Calculations with PET-OMat-S in UPET supply the change in volume per atom, substitution energy and distance to the site's neighbours of the 12 molybdenum-doped crystals that contain carbon gathered in the following table.

| crystal | crystal structure | defect | change in volume (%) | substitution energy (eV) | mean distance to neighbours (Å) |
|---|---|---|---|---|---|
| Zr3HfC4 | Cmmm | Mo-doped, −2.4% biaxial strain in the (110) plane, cell of 32 atoms | -0.657 | 1.8 | 2.254 |
| Hf7TiC4N4 | Pmm2 | Mo-doped, cell of 32 atoms | -1.035 | 2.9 | 2.290 |
| TaNbC2 | P-6m2 | Mo-doped, cell of 36 atoms | -0.643 | -0.3 | 2.242 |
| TiC | rock salt | Mo-doped, cell of 32 atoms | -0.109 | 1.0 | 2.163 |
| Hf2NbCN2 | P3m1 | Mo-doped, cell of 24 atoms | -0.909 | 3.0 | 2.276 |
| TiW2CN2 | P-6m2 | Mo-doped, cell of 24 atoms | -0.197 | -0.1 | 2.179 |
| Cr23C6 | Fm-3m | Mo-doped, cell of 29 atoms | 1.743 | 0.7 | 2.160 |
| V2AlC | P6_3/mmc | Mo-doped, cell of 32 atoms | 0.787 | 0.6 | 2.082 |
| NbC | rock salt | Mo-doped, cell of 32 atoms | -0.564 | 1.3 | 2.241 |
| Hf2Ta3NbC6 | P2/m | Mo-doped, cell of 24 atoms | -0.575 | 1.6 | 2.268 |
| ZrWC | P3m1 | Mo-doped, cell of 27 atoms | -1.529 | 0.8 | 2.181 |
| HfTi2CN2 | Imm2 | Mo-doped, cell of 30 atoms | 0.185 | 2.4 | 2.231 |

- Where the change in volume per atom is larger, the distance to the site's neighbours is usually smaller.
- An exception appears with Mo-doped Hf2Ta3NbC6 and Mo-doped ZrWC. Although Mo-doped Hf2Ta3NbC6 has the larger change in volume per atom (-0.575 % against -1.529 %), its distance to the site's neighbours of 2.268 Å is larger than the 2.181 Å of Mo-doped ZrWC.
- Between Mo-doped V2AlC and Mo-doped Hf7TiC4N4 lies the full spread in distance to the site's neighbours, from 2.082 Å to 2.290 Å.
- On average, the distance to the site's neighbours is 2.264 Å for the 5 crystals that contain hafnium, against 2.178 Å for the rest.